Exercise on crystals of space group P-42m: lattice parameter a, formation energy and elastic constant C13

The table below lists the lattice parameter a, formation energy and elastic constant C13 of 8 crystals of space group P-42m, all calculated with SevenNet-0 in SevenNet 0.13.0. Not all of these crystals need be possible to make. The calculations do not settle that question, and some entries exist only on paper.

| crystal | a (Å) | formation energy (eV/atom) | C13 (GPa) |
|---|---|---|---|
| In4SbAsP2 | 6.156 | −0.1637 | 35 |
| Ga4SbAsP2 | 5.684 | −0.3057 | 47 |
| MgZn2CdO4 | 4.769 | −1.6323 | 105 |
| ScGa2InN4 | 4.740 | −0.6068 | 122 |
| Al4SbAsP2 | 5.693 | −0.4562 | 60 |
| MgZn2CuO4 | 4.583 | −1.4629 | 121 |
| YGa2InN4 | 4.839 | −0.5011 | 104 |
| LiAgO | 4.528 | −0.8652 | 47 |

In most cases, the crystal with the higher formation energy has the lower elastic constant C13. A counterexample is found in ScGa2InN4 and MgZn2CdO4: −0.6068 eV/atom against −1.6323 eV/atom in formation energy, so ScGa2InN4 has the higher formation energy, but 122 GPa against 105 GPa in elastic constant C13, so its elastic constant C13 is higher. Consider Al4SbAsP2 60 GPa, Ga4SbAsP2 47 GPa, In4SbAsP2 35 GPa. Only one element changes, down a group, and the elastic constant C13 goes down at every step.